**Work function and density of states near the Fermi level of films with (11-20) faces**

We calculated the work function and density of states near the Fermi level of 8 films with (11-20) faces with PBEsol, using CP2K, and collected the results in the table below. The crystal structures were relaxed beforehand with r2SCAN.

| crystal | crystal structure | film | work function (eV) | DOS within 0.2 eV of the Fermi level (states/eV per atom) |
|---|---|---|---|---|
| Ti2CoNi2Si4(11-20) | P3m1 | 5.8 Å | 4.32 | 0.632 |
| Hf2AlN(11-20) | P6_3/mmc | 7.9 Å | 3.35 | 0.557 |
| AgPtBi2(11-20) | P-3m1 | 8.9 Å | 4.44 | 0.477 |
| SrAlGe(11-20) | P-6m2 | 10.7 Å | 3.66 | 0.436 |
| SrPdP(11-20) | P6_3/mmc | 10.2 Å | 3.66 | 0.720 |
| CuAuSnBi(11-20) | P3m1 | 4.4 Å | 4.37 | 0.484 |
| AuPd2Te6(11-20) | P-31m | 14.2 Å | 4.53 | 0.359 |
| MgSc2N(11-20) | P6_3/mmc | 8.0 Å | 3.15 | 0.984 |

The density of states near the Fermi level is highest for MgSc2N(11-20) (0.984 states/eV per atom) and lowest for AuPd2Te6(11-20) (0.359 states/eV per atom). Crystals with a larger work function tend to have a lower density of states near the Fermi level. CuAuSnBi(11-20) and SrAlGe(11-20) are an exception. CuAuSnBi(11-20) has a larger work function than SrAlGe(11-20) (4.37 eV and 3.66 eV), but a higher density of states near the Fermi level (0.484 states/eV per atom and 0.436 states/eV per atom).